**Lattice parameter a and band gap for a set of crystals of space group P3m1**

The following 10 crystals of space group P3m1 were calculated with vdW-DF-cx, using VASP. For each crystal the table shows the lattice parameter a and band gap.

\begin{tabular}{lrr}
\hline
crystal & a (Å) & band gap (eV) \\
\hline
InBN2 & 3.0473 & 0.77 \\
GaAlN2 & 3.1507 & 2.85 \\
HfTiSi2C4 & 3.2333 & 0.96 \\
GaInN2 & 3.3595 & 0.28 \\
ScGaN2 & 3.3659 & 2.14 \\
ZnPbS2 & 3.8826 & 0.69 \\
ZnPbSe2 & 4.0591 & 0.52 \\
AlGa2InTe4 & 4.1220 & 0.27 \\
Ge5Sn3 & 4.2732 & 0.00 \\
ZnPbTe2 & 4.3364 & 0.39 \\
\hline
\end{tabular}

The lattice parameter a is largest for ZnPbTe2 (4.3364 Å) and smallest for InBN2 (3.0473 Å). The lattice parameter a and the band gap tend to move in opposite directions here: a larger lattice parameter a usually comes with a smaller band gap.

ScGaN2 and InBN2 go against this trend. ScGaN2 has the larger lattice parameter a of the two (3.3659 Å against 3.0473 Å), yet its band gap (2.14 eV) is larger than that of InBN2 (0.77 eV). ZnPbS2 is a further exception. Its lattice parameter a is larger than that of GaInN2 (3.8826 Å against 3.3595 Å), yet its band gap is larger than that of GaInN2 (0.69 eV against 0.28 eV). GaInN2 and ScGaN2 have nearly the same lattice parameter a (3.3595 Å and 3.3659 Å) but clearly different band gaps: 0.28 eV and 2.14 eV.